We calculate work function and density of states near the Fermi level for 15 single layers that contain selenium with r2SCAN, running GPAW, and list the results below. The structures come from an earlier relaxation with PBE, a different method from the one used here.

```
crystal,work function (eV),DOS within 0.2 eV of the Fermi level (states/eV per atom)
Ti2SeS2,4.62,0.708
ReWSe4,4.85,0.275
HfTaSe4,4.94,0.355
HfTaSe2S2,5.07,0.340
TaNb2Se6,5.10,0.579
HfWSe2S2,5.17,0.519
Ga2Te2Se,5.31,0.361
MoSnSe4,5.54,0.312
TaMoSe4,5.58,0.522
TaWSe4,5.59,0.521
Nb2PdSe2S4,5.68,0.147
NbWSe4,5.69,0.545
Hf2VSe6,5.88,0.342
CrSe2,6.07,0.598
ZrSnSe4,6.14,0.147
```

Comparing the density of states near the Fermi level with the work function across the table reveals no clear pattern.